Table of change in volume per atom, maximum gap near the Fermi level and distance to the site's neighbours for point defects in crystals that contain sulfur

The table below holds the change in volume per atom, maximum gap near the Fermi level and distance to the site's neighbours of 10 point defects in crystals that contain sulfur. All values were calculated with r2SCAN in VASP.

```
crystal  crystal structure                      defect  change in volume (%)  max. gap near the Fermi level (eV)  mean distance to neighbours (Å)
CuBS2                I-42d  Si-doped, cell of 32 atoms                   2.6                                 1.9                            2.148
ZnS                 P6_3mc                     6.25% P                   0.1                                 2.4                            2.313
Cd2HgS3              I-4m2  Au-doped, cell of 30 atoms                  -1.1                                 0.7                            2.478
Zn3SeS2               P3m1  Cd-doped, cell of 36 atoms                   1.5                                 1.9                            2.563
Cd2SeS                P3m1                    16.7% Ag                  -1.8                                 0.6                            2.596
MgS              rock salt                    6.25% As                   1.4                                 2.8                            2.652
BaZrS3                Pnma                    12.5% Bi                   1.5                                 1.0                            2.683
SnSeS               I4_1md  In-doped, cell of 24 atoms                  -0.2                                 0.8                            2.703
CdPbTeS                R3m  Al-doped, cell of 28 atoms                  -0.6                                 0.9                            2.788
Pb5Se4S               Immm                       25% P                  -3.8                                 0.3                            2.945
```

Crystals with a larger maximum gap near the Fermi level tend to have a larger change in volume per atom as well. The tendency does not hold for ZnS with 6.25% P and BaZrS3 with 12.5% Bi: the maximum gap near the Fermi level of ZnS with 6.25% P is larger (2.4 eV against 1.0 eV), but its change in volume per atom, 0.1 %, is smaller than that of BaZrS3 with 12.5% Bi, 1.5 %. MgS with 6.25% As and Si-doped CuBS2 form another exception. Although the maximum gap near the Fermi level of MgS with 6.25% As is larger (2.8 eV against 1.9 eV), its change in volume per atom is smaller (1.4 % against 2.6 %). Of the crystals listed, Si-doped CuBS2 has the largest change in volume per atom, at 2.6 %, and Pb5Se4S with 25% P the smallest change in volume per atom, at -3.8 %.